## The elastic constant C12 and volume per atom of crystals of space group I4_1/amd

This table brings together 9 crystals of space group I4_1/amd and their elastic constant C12 and volume per atom. The numbers come from PET-OMAD-S calculations run in UPET.

| crystal | C12 (GPa) | volume per atom (Å³) |
|---|---|---|
| CrB | 171.99 | 8.1 |
| SnO2 | 72.43 | 13.7 |
| ZrSiO4 | 63.05 | 10.9 |
| YAsO4 | 44.13 | 13.2 |
| SiSn2 | 37.52 | 22.9 |
| SrCu2O2 | 34.38 | 14.2 |
| YPO4 | 32.80 | 11.9 |
| YVSe4 | 21.19 | 26.9 |
| BaLi4N2 | 1.11 | 14.6 |

On the whole, crystals with a larger volume per atom have a lower elastic constant C12, though not every pair follows this. SnO2 goes against this: its volume per atom is larger than that of YPO4 (13.7 Å³ against 11.9 Å³), yet its elastic constant C12 is higher (72.43 GPa against 32.80 GPa). If we split the table, the 5 crystals that contain oxygen come to a mean volume per atom of 12.8 Å³, against 18.1 Å³ for all others.